The table below lists the shear moduli of 7 crystals of space group P6_3/mmc, calculated with MACE-MPA-0 in MACE. The mean atomic mass is not a result of the calculations but follows directly from the formula.

```
crystal	shear modulus (GPa)	mean atomic mass (u)
RbF	5.1	52.2
LiIn2Cu3	8.1	71.2
TiGe	24.1	60.2
ScP	26.6	38.0
LaZnPd2	28.9	104.3
Ca3BAsO3	39.8	31.7
LuTaN2	199.1	96.0
```

Sorting the entries by shear modulus gives no recognizable pattern in the mean atomic mass. At 199.1 GPa, the shear modulus of LuTaN2 is the highest in the table, while RbF has the lowest, 5.1 GPa.